Using VASP 6.6.1 with LAK, we computed the ionisation energy, band gap and electron affinity of 9 films that contain oxygen. The table gives the values. We did not relax the structures again. They had been relaxed earlier with r2SCAN.

| crystal | crystal structure | film | ionisation energy (eV) | band gap (eV) | electron affinity (eV) |
|---|---|---|---|---|---|
| SiO2(100) | rutile | 10.5 Å | 9.1 | 5.681 | 3.4 |
| LuOF(0001) | R-3m | 12.4 Å | 6.9 | 4.871 | 2.0 |
| ZrGeO4(001) | I4_1/a | 10.5 Å | 7.9 | 4.673 | 3.2 |
| TaAlO4(110) | I4_1md | 6.9 Å | 8.4 | 4.056 | 4.3 |
| BaGeO3(001) | P2_12_12_1 | 19.3 Å | 5.5 | 4.035 | 1.4 |
| Ta2O5(010) | Cmmm | 6.6 Å | 5.9 | 2.618 | 3.3 |
| NaNO2(010) | Imm2 | 8.1 Å | 6.6 | 2.229 | 4.4 |
| HfO2(010) | P2_1/c | 7.7 Å | 4.0 | 2.130 | 1.9 |
| In2O3(0001) | R-3c | 4.9 Å | 5.7 | 1.687 | 4.1 |

As a tendency, a larger band gap went with a higher ionisation energy in this table. An exception to this was found in LuOF(0001) compared with TaAlO4(110): 4.871 eV against 4.056 eV for the band gap, which is larger for LuOF(0001), but 6.9 eV against 8.4 eV for the ionisation energy, which is lower for LuOF(0001). The band gap hardly separated TaAlO4(110) (4.056 eV) from BaGeO3(001) (4.035 eV). The ionisation energy did: 8.4 eV for TaAlO4(110), 5.5 eV for BaGeO3(001).